I used SevenNet with SevenNet-0+D3(BJ) to calculate the volume per atom, formation energy and shear modulus of 12 crystals that contain aluminium. The table collects the results.

```
crystal	volume per atom (Å³)	formation energy (eV/atom)	shear modulus (GPa)
ScAl2InO6 (P2_1/c)	10.964	-2.72	66
TaNbAl2O8 (Cm)	11.972	-2.90	72
AlInCdO4 (R3m)	12.490	-1.97	32
YAl2GaN4 (P-42m)	12.570	-1.14	58
Ba2TaAlO6 (Fm-3m)	12.834	-3.13	88
Ba2TaAlO6 (P4/mmm)	12.961	-3.08	101
Al2GaIn4P7 (R3m)	23.101	-0.29	26
AlIn4P5 (R3m)	24.369	-0.24	27
Al6Sb3As2P (P31m)	25.162	-0.25	22
AlGaSbAs (Cm)	25.573	-0.24	20
Al2GaTl3TeSe5 (Cm)	28.448	-0.42	10
AlGa3In2Sb6 (P3m1)	30.845	-0.06	14
```

I find that a higher shear modulus usually goes with a lower formation energy here. The tendency does not hold for AlIn4P5 and Al2GaTl3TeSe5. The shear modulus of AlIn4P5 is higher (27 GPa against 10 GPa), but its formation energy (-0.24 eV/atom) is higher than that of Al2GaTl3TeSe5 (-0.42 eV/atom). No crystal here has a shear modulus above that of Ba2TaAlO6 (P4/mmm) (101 GPa) or below that of Al2GaTl3TeSe5 (10 GPa). Averaged over the 3 crystals that contain tantalum, the shear modulus is 87 GPa. For the rest it is 31 GPa.